In this example, 9 crystals of space group Cm that contain bismuth are compared. Their density of states near the Fermi level, mean nearest-neighbour distance and formation energy were calculated with PBEsol, using VASP.

| crystal | DOS within 0.2 eV of the Fermi level (states/eV per atom) | mean nearest-neighbour distance (Å) | formation energy (eV/atom) |
|---|---|---|---|
| V4AlPd2Bi | 1.004 | 2.492 | -0.0356 |
| Mn4AlPd2Bi | 0.886 | 2.651 | 0.0606 |
| FeRuBi2O6 | 0.656 | 2.016 | -1.0802 |
| Ni3CuSn2Bi | 0.511 | 2.521 | -0.0708 |
| Ni3Sn2Bi2 | 0.448 | 2.620 | -0.1416 |
| In2Ag2Bi | 0.377 | 2.981 | 0.0701 |
| Bi2Sb2P3I3 | 0.306 | 2.706 | 0.0740 |
| TaNbBiAs | 0.265 | 2.655 | -0.1470 |
| LaTi2BiO6 | 0.222 | 2.064 | -2.7421 |

A higher formation energy mostly goes with a larger mean nearest-neighbour distance in this table, but not in every case. An exception to this tendency is formed by V4AlPd2Bi and TaNbBiAs. The formation energy of V4AlPd2Bi is higher (-0.0356 eV/atom against -0.1470 eV/atom), yet its mean nearest-neighbour distance (2.492 Å) is smaller than that of TaNbBiAs (2.655 Å). For In2Ag2Bi, the mean nearest-neighbour distance is largest in the table, at 2.981 Å. For FeRuBi2O6, it is smallest, at 2.016 Å.